# Crystals that contain molybdenum: calculated density and formation energy

The density and formation energy of 12 crystals that contain molybdenum were calculated with LDA in GPAW, and the results are collected in the following table.

```
crystal  structure  density (g/cm³)  formation energy (eV/atom)
Al5Mo       P6_322              4.3                       −0.25
MoSnS4       P-6m2              5.1                       −0.56
WMoO6         P4mm              5.8                       −2.41
LuMo6S8        R-3              6.6                       −1.10
Mo2Se3S       P3m1              6.8                       −0.82
Ti2RuMo     P4/mmm              8.5                       −0.42
TiNbMo2       Cmmm              8.9                       −0.09
AlMo6Si       Pm-3              9.1                       −0.32
AlMo6Ge       Pm-3              9.7                       −0.25
Ta2ZnMo    Heusler             13.8                        0.06
TaWMo2     Heusler             14.9                       −0.14
Ta2HgMo    Heusler             16.0                        0.26
```

Of all the crystals in the table, Ta2HgMo has the highest density, 16.0 g/cm³, and Al5Mo the lowest, 4.3 g/cm³. There is a general tendency for the formation energy to be higher in crystals whose density is higher, even if not every pair follows it.

Mo2Se3S and Al5Mo go against this tendency. Mo2Se3S has the higher density (6.8 g/cm³ against 4.3 g/cm³), yet its formation energy is lower: −0.82 eV/atom against −0.25 eV/atom. Among the crystals, 3 contain tantalum. Their mean density is 14.9 g/cm³, against 7.2 g/cm³ for the others. We should expect the volumes from LDA to be slightly too small and the densities correspondingly slightly too high.